## Calculated electron affinity and minimum direct gap of films that contain oxygen

LDA calculations in GPAW 26.7.0 give the electron affinity and minimum direct gap of the 9 films that contain oxygen listed here.

| crystal | crystal structure | film | electron affinity (eV) | minimum direct gap (eV) |
|---|---|---|---|---|
| ZnSnO3(001) | C2/m | 11.6 Å | 6.343 | 1.75 |
| SnSiO4(100) | P-42_1m | 6.7 Å | 6.012 | 1.96 |
| MgZn2O3(100) | C2/m | 13.4 Å | 4.376 | 0.60 |
| Ga2O3(0001) | R-3c | 4.5 Å | 4.210 | 2.31 |
| Al2O3(001) | C2/m | 10.9 Å | 3.963 | 2.93 |
| Al2CO(11-20) | P-6m2 | 3.4 Å | 3.543 | 2.46 |
| Si2N2O(110) | Cmc2_1 | 18.7 Å | 3.204 | 3.92 |
| MgSiO3(001) | Pnma | 4.8 Å | 2.901 | 3.58 |
| Ba2SnO4(001) | I4/mmm | 13.2 Å | 1.396 | 2.76 |

The electron affinity is largest for ZnSnO3(001) and smallest for Ba2SnO4(001), at 6.343 eV and 1.396 eV. A larger electron affinity tends to go with a smaller minimum direct gap. One exception is Si2N2O(110). Its electron affinity is larger than that of Ba2SnO4(001), 3.204 eV against 1.396 eV, but its minimum direct gap is larger, 3.92 eV against 2.76 eV.